Table of Fermi velocity, formation energy and density of states near the Fermi level for crystals that contain palladium

This table covers 9 crystals that contain palladium. Its columns hold the Fermi velocity, formation energy and density of states near the Fermi level, which we obtain from WC calculations in Quantum ESPRESSO. Unlike the other columns, the mean atomic mass is not a calculated result but follows from the formula.

| crystal | structure | mean Fermi velocity (×10⁵ m/s) | formation energy (eV/atom) | DOS within 0.2 eV of the Fermi level (states/eV per atom) | mean atomic mass (u) |
|---|---|---|---|---|---|
| CoPdO2 | R-3m | 4.7 | -0.9143 | 0.2 | 49 |
| CuAgPdBi | F-43m | 8.0 | 0.0566 | 0.3 | 122 |
| CuAgPdSb | F-43m | 8.3 | -0.0431 | 0.3 | 100 |
| AlCuAgPd | F-43m | 10.8 | -0.3414 | 0.3 | 76 |
| Li2InPd | F-43m | 8.8 | -0.5020 | 0.4 | 59 |
| NbPd3 | I4/mmm | 4.6 | -0.4660 | 0.5 | 103 |
| CuPdO2 | R-3m | 3.0 | -0.4567 | 0.8 | 50 |
| TaPd3 | Cu3Au type | 2.1 | -0.3387 | 1.6 | 125 |
| Ni2Pd | CdI2 type | 2.6 | 0.0801 | 1.7 | 75 |

The density of states near the Fermi level ranges from 0.2 states/eV per atom for CoPdO2 to 1.7 states/eV per atom for Ni2Pd. The density of states near the Fermi level and the Fermi velocity mostly move in opposite directions in this table. Compare Li2InPd and CoPdO2. The density of states near the Fermi level of Li2InPd is higher, 0.4 states/eV per atom against 0.2 states/eV per atom, but its Fermi velocity is higher: 8.8 ×10⁵ m/s against 4.7 ×10⁵ m/s.